### The defect formation energy, density of states near the Fermi level and maximum shift of a host atom of carbon vacancies

Using GPAW at the PBEsol level, we obtain the defect formation energy, density of states near the Fermi level and maximum shift of a host atom for 12 carbon vacancies. The table below summarizes them.

<table>
<tr><th>crystal</th><th>crystal structure</th><th>defect</th><th>defect formation energy (eV)</th><th>DOS within 0.4 eV of the Fermi level (states/eV per atom)</th><th>max. shift of a host atom (Å)</th></tr>
<tr><td>WSiC2</td><td>P3m1</td><td>C vacancy (next to 4 Si), −0.5% biaxial strain in the (0001) plane, cell of 31 atoms</td><td>2.1</td><td>0.36</td><td>0.6</td></tr>
<tr><td>Si2GeC</td><td>Pm</td><td>C vacancy (site 2 of 3), cell of 23 atoms</td><td>0.0</td><td>0.20</td><td>1.1</td></tr>
<tr><td>Ge3C</td><td>P-6m2</td><td>C vacancy, cell of 31 atoms</td><td>2.1</td><td>0.20</td><td>0.3</td></tr>
<tr><td>ZrHf3C4</td><td>Cmmm</td><td>C vacancy (next to 4 Hf and 2 Zr), cell of 31 atoms</td><td>1.3</td><td>0.18</td><td>0.1</td></tr>
<tr><td>Si2Ge5C5</td><td>Pm</td><td>C vacancy (site 5 of 5), cell of 23 atoms</td><td>0.6</td><td>0.15</td><td>0.4</td></tr>
<tr><td>Hf2TiC3</td><td>P-3m1</td><td>C vacancy (next to 6 Hf), cell of 23 atoms</td><td>1.4</td><td>0.21</td><td>0.1</td></tr>
<tr><td>Si3GeC2</td><td>Pmm2</td><td>C vacancy (site 1 of 3), cell of 23 atoms</td><td>1.9</td><td>0.18</td><td>0.5</td></tr>
<tr><td>Ge7C</td><td>P3m1</td><td>C vacancy, cell of 31 atoms</td><td>−2.2</td><td>0.20</td><td>1.4</td></tr>
<tr><td>Si5GeC4</td><td>Cm</td><td>C vacancy (site 4 of 4), cell of 29 atoms</td><td>1.2</td><td>0.06</td><td>1.3</td></tr>
<tr><td>Si5Ge2C</td><td>Pmm2</td><td>C vacancy, cell of 31 atoms</td><td>0.6</td><td>0.18</td><td>0.2</td></tr>
<tr><td>VSiC2</td><td>P6_3mc</td><td>C vacancy (next to 3 Si and 1 V), cell of 31 atoms</td><td>1.8</td><td>0.55</td><td>0.3</td></tr>
<tr><td>TiTa2C3</td><td>Immm</td><td>C vacancy (site 2 of 2), cell of 29 atoms</td><td>0.6</td><td>0.30</td><td>0.1</td></tr>
</table>

Across the table, the maximum shift of a host atom and the defect formation energy vary without a recognizable pattern. A mean maximum shift of a host atom of 0.7 Å characterizes the 7 crystals that contain germanium, compared with 0.2 Å for the others.